### Calculated band gaps for crystals that contain rubidium

Below you'll find the band gaps of 12 crystals that contain rubidium. Everything was calculated in SIESTA at the vdW-DF-C09 level. The geometries come from an earlier relaxation with PBEsol. Just to be clear, the mean atomic mass comes from the formula, not from the calculations.

| crystal | structure | band gap (eV) | mean atomic mass (u) |
|---|---|---|---|
| RbBaI3 | Pnma | 3.9 | 121 |
| RbKSn2O3 | R-3m | 1.1 | 59 |
| Rb2ScInF6 | Fm-3m | 3.8 | 44 |
| RbLaS2 | R-3m | 2.4 | 72 |
| RbInS2 | I-42d | 2.0 | 66 |
| RbMnSb | P4/nmm | 0.6 | 87 |
| RbKCr2O3 | R-3m | 0.0 | 40 |
| Rb3I2Br | P4/mmm | 3.5 | 98 |
| CsRbBa2I6 | Pmn2_1 | 3.9 | 125 |
| RbKMn2O3 | R-3m | 0.0 | 40 |
| RbLuTe2 | I4/mcm | 1.7 | 129 |
| RbKCo2O3 | R-3m | 0.0 | 41 |

- Averaged over the 3 crystals that contain iodine, band gap comes to 3.8 eV. For all the others it's 1.3 eV.
- There's a general trend here: the higher the mean atomic mass, the larger the band gap, more or less.
- It doesn't hold for RbMnSb compared with Rb2ScInF6. Its mean atomic mass is higher (87 u against 44 u), yet its band gap, at 0.6 eV, is smaller than that of Rb2ScInF6, at 3.8 eV.